The table lists layer spacing and mean nearest-neighbour distance for 20 sheets that contain tin. All values were calculated with PET-OMat-S+D3(BJ) in UPET 0.3.1.

<table>
<tr><th>crystal</th><th>form</th><th>layer spacing (Å)</th><th>mean nearest-neighbour distance (Å)</th></tr>
<tr><td>SnSb2Te2Se2</td><td>2 layers</td><td>13.442</td><td>2.927</td></tr>
<tr><td>HfSn2Se5S</td><td>2 layers</td><td>6.075</td><td>2.661</td></tr>
<tr><td>HfSn2Se6</td><td>2 layers</td><td>6.072</td><td>2.698</td></tr>
<tr><td>SnSe2</td><td>2 layers</td><td>6.056</td><td>2.730</td></tr>
<tr><td>Sn4TeS7</td><td>2 layers</td><td>6.044</td><td>2.613</td></tr>
<tr><td>SiSnSe2S2</td><td>2 layers</td><td>6.032</td><td>2.438</td></tr>
<tr><td>GeSn3Se8</td><td>2 layers</td><td>6.029</td><td>2.656</td></tr>
<tr><td>Sn3Se5S</td><td>2 layers</td><td>6.028</td><td>2.671</td></tr>
<tr><td>Hf2Sn2Se5S3</td><td>2 layers</td><td>6.013</td><td>2.619</td></tr>
<tr><td>Sn4Se5S3</td><td>2 layers</td><td>6.002</td><td>2.646</td></tr>
<tr><td>SnSeS</td><td>parallel, Se over Sn</td><td>5.988</td><td>2.642</td></tr>
<tr><td>Hf2SnSe3S3</td><td>2 layers</td><td>5.975</td><td>2.593</td></tr>
<tr><td>Sn4Se3S5</td><td>2 layers</td><td>5.966</td><td>2.620</td></tr>
<tr><td>GeSn3Se4S4</td><td>2 layers</td><td>5.957</td><td>2.564</td></tr>
<tr><td>ZrSnSe2S2</td><td>3 layers</td><td>5.914</td><td>2.597</td></tr>
<tr><td>GeSnS4</td><td>2 layers</td><td>5.902</td><td>2.460</td></tr>
<tr><td>SnS2</td><td>2 layers</td><td>5.872</td><td>2.581</td></tr>
<tr><td>ZrSnS4</td><td>2 layers</td><td>5.764</td><td>2.558</td></tr>
<tr><td>VSn4S10</td><td>2 layers</td><td>5.721</td><td>2.509</td></tr>
<tr><td>SnO</td><td>3 layers</td><td>5.668</td><td>2.146</td></tr>
</table>

SnSb2Te2Se2 and SnO mark the two ends of the range in layer spacing, with 13.442 Å and 5.668 Å. As a rule, the entries with a larger mean nearest-neighbour distance are also those with a larger layer spacing. Compare Sn4Se3S5 with SiSnSe2S2. Sn4Se3S5 has the larger mean nearest-neighbour distance, 2.620 Å against 2.438 Å, and still its layer spacing of 5.966 Å is smaller than the 6.032 Å of SiSnSe2S2.